**Crystals of four elements, minimum direct gaps**

Table of minimum direct gaps, calculated with PBE in Quantum ESPRESSO, covering 9 crystals of four elements. The crystal structures used here come from relaxations done with PBEsol. The mean atomic mass is not a calculated result but follows from the formula.

| crystal | minimum direct gap (eV) | mean atomic mass (u) |
|---|---|---|
| Mg3Hg2SeS4 (R3m) | 0.256 | 68 |
| Sr2TiSnO6 (P4/mmm) | 3.087 | 44 |
| ScGa2InSe6 (R3) | 0.679 | 77 |
| LiZr2BiO6 (Pmm2) | 2.789 | 49 |
| Y2Sc2AlN5 (Cm) | 0.915 | 36 |
| LaSc2InO6 (R3) | 3.274 | 44 |
| AlGa2InO6 (Cm) | 2.492 | 38 |
| YScAl2N4 (R-3m) | 1.582 | 30 |
| Rb2TlBiCl6 (Fm-3m) | 1.836 | 80 |

Range of minimum direct gap: from 0.256 eV for Mg3Hg2SeS4 up to 3.274 eV for LaSc2InO6. No clear trend links the minimum direct gap to the mean atomic mass here. Averaged over the 4 crystals that contain oxygen, the minimum direct gap is 2.910 eV. The remaining crystals average 1.054 eV.